We calculated the Young's modulus, lattice parameter c and mean nearest-neighbour distance of 6 crystals of space group Cmcm that contain arsenic with PBEsol as implemented in VASP 6.6.1, and the table that follows reports the values obtained.

| crystal | Young's modulus (GPa) | c (Å) | mean nearest-neighbour distance (Å) |
|---|---|---|---|
| K2NiAs2 | 33.38 | 5.6995 | 2.71 |
| K2PdAs2 | 31.36 | 5.9596 | 2.81 |
| K2AgAs | 30.39 | 5.9644 | 2.95 |
| Al3SbAs2 | 81.47 | 6.0857 | 2.62 |
| K2AuAs | 28.49 | 6.1616 | 2.92 |
| Al3Sb2As | 60.62 | 6.2147 | 2.70 |

A general tendency emerges from the data, in that a lower Young's modulus is usually found in crystals with a larger mean nearest-neighbour distance. An exception to the trend appears when K2AgAs is compared with K2AuAs. The mean nearest-neighbour distance of K2AgAs, 2.95 Å, is larger than that of K2AuAs, 2.92 Å, and still its Young's modulus is higher, 30.39 GPa against 28.49 GPa. Of all the crystals listed, Al3SbAs2 shows the highest Young's modulus (81.47 GPa) and K2AuAs the lowest (28.49 GPa).